Crystals of space group P-3m1 and their density and volume per atom

The density and volume per atom of 9 crystals of space group P-3m1 were computed with vdW-DF-cx in SIESTA 5.4.2. The table collects the results. The mean atomic mass is not a calculated result. It follows from the formula.

\begin{tabular}{lrrr}
\hline
crystal & density (g/cm³) & mean atomic mass (u) & volume per atom (Å³) \\
\hline
InAuSn2 & 8.65 & 137.30 & 26.36 \\
Hf2TiTe6 & 7.56 & 130.05 & 28.58 \\
Cu5Au3Sn8 & 9.46 & 116.14 & 20.39 \\
SnTeSe & 6.13 & 108.43 & 29.35 \\
Cu2Ir & 14.00 & 106.44 & 12.62 \\
MoTeSe & 7.29 & 100.84 & 22.96 \\
ReSeS & 8.94 & 99.08 & 18.40 \\
WSeS & 8.44 & 98.29 & 19.34 \\
Ti2SnPb3O9 & 8.48 & 65.34 & 12.79 \\
\hline
\end{tabular}

At 29.35 Å³, the volume per atom of SnTeSe is the largest in the set. The volume per atom of Cu2Ir is the smallest, at 12.62 Å³. The volume per atom tends to be smaller in crystals whose density is higher.

For Cu5Au3Sn8 and Ti2SnPb3O9 the order is not as expected. Cu5Au3Sn8 has a higher density (9.46 g/cm³ against 8.48 g/cm³) and a larger volume per atom (20.39 Å³ against 12.79 Å³). Although the volume per atom of Cu5Au3Sn8 is larger, its density exceeds that of Ti2SnPb3O9. This follows from the heavier atoms of Cu5Au3Sn8, with a mean atomic mass of 116.14 u against 65.34 u. For the 3 crystals that contain tellurium, the mean volume per atom is 26.96 Å³, against 18.32 Å³ for the rest.